Here we look at 9 crystals that contain nitrogen. For each one, the formation energy, mean nearest-neighbour distance and density were calculated with LDA, using SIESTA.

| crystal | structure | formation energy (eV/atom) | mean nearest-neighbour distance (Å) | density (g/cm³) |
|---|---|---|---|---|
| ZrHfN2 | P-6m2 | -2.398 | 2.24 | 10.883 |
| Al4PN3 | P3m1 | -1.335 | 1.94 | 3.071 |
| Sc2Ga2InN5 | R3m | -1.265 | 2.17 | 6.525 |
| ScZnAlSnN4 | Pm | -1.138 | 1.97 | 5.149 |
| Ta3NbBr4N4 | P3m1 | -0.932 | 2.23 | 8.502 |
| B3AsN2 | C2/m | -0.780 | 1.57 | 3.886 |
| CaCuN | P6_3/mmc | -0.623 | 2.25 | 5.172 |
| AlGaIn6N8 | Cm | -0.575 | 2.01 | 6.650 |
| Ga2InN3 | C2/m | -0.348 | 2.12 | 7.874 |

The formation energy ranges from -2.398 eV/atom for ZrHfN2 up to -0.348 eV/atom for Ga2InN3. If you compare the density with the formation energy, you will not find any clear pattern here.